The table below lists substitution energy and maximum gap near the Fermi level for 13 point defects in crystals that contain germanium, all calculated with HSE06 in the unnamed code.

```
crystal     crystal structure                      defect  substitution energy (eV)  max. gap near the Fermi level (eV)
ZnCu2GeS4               I-42m  Si-doped, cell of 40 atoms                    -0.907                                 1.8
GeO2                   P3_121  Mn-doped, cell of 27 atoms                     1.798                                 3.0
Na2Ge3P3                 C2/m  Mg-doped, cell of 32 atoms                     1.442                                 1.3
ZnGeO3                   Pnma   P-doped, cell of 40 atoms                     6.716                                 1.7
Cu2HgGeS4              Pmn2_1  In-doped, cell of 32 atoms                     0.368                                 1.0
Cu2GeTeS2                Imm2   P-doped, cell of 30 atoms                     1.593                                 0.9
Ge                   P4_32_12  Co-doped, cell of 48 atoms                     2.529                                 0.3
ZnGeSb2                 I-42d  Te-doped, cell of 32 atoms                     0.420                                 0.3
GeNi2O4                spinel  Pb-doped, cell of 28 atoms                     3.485                                 2.2
Ge3N4                  P6_3/m  Se-doped, cell of 42 atoms                     5.860                                 2.3
GeS2                    I-42d  Si-doped, cell of 48 atoms                    -1.003                                 3.8
CdGeP2                  I-42d  Fe-doped, cell of 32 atoms                     0.049                                 1.5
Zn2GeSnAs4                I-4  Si-doped, cell of 40 atoms                    -0.015                                 0.9
```

The 3 crystals that contain oxygen have a mean maximum gap near the Fermi level of 2.3 eV, and the others one of 1.4 eV. In this table, the substitution energy and the maximum gap near the Fermi level show no clear relation to each other. A note on conventions: the defects are neutral, and atoms are exchanged with the pure elements.